Electronic permittivity and band gap for crystals that contain silicon

This table collects calculated electronic permittivity and band gap for 11 crystals that contain silicon, obtained with r2SCAN+D4 as implemented in the unnamed plane-wave code.

```
crystal,structure,electronic relative permittivity,band gap (eV)
AlAgSiTe2Se2,C2,7.35,1.98
SiS2,Ibam,3.87,3.17
SiC2N4,Pn-3m,2.47,4.83
SiSe2,C222_1,6.02,2.26
SiS2,C222_1,4.91,3.03
SiBPN4,R3,3.55,4.81
SrSiO3,cubic perovskite,3.67,3.87
SiO2,C222_1,2.19,6.39
AlAgSiTe4,I-4,8.58,1.44
Si3N4,Fd-3m,4.89,4.06
SiO2,Pa-3,3.72,5.48
```

There is a tendency for the electronic permittivity to be lower where the band gap is larger. Compared with SiBPN4, SiO2 (Pa-3) has the larger band gap (5.48 eV against 4.81 eV), but its electronic permittivity, 3.72, is higher than the 3.55 of SiBPN4.

Replacing one element by the next heavier member of its group raises the electronic permittivity each time: SiO2 (C222_1) 2.19, SiS2 (C222_1) 4.91, SiSe2 6.02. Among these crystals, the highest electronic permittivity belongs to AlAgSiTe4, at 8.58, and the lowest to SiO2 (C222_1), at 2.19.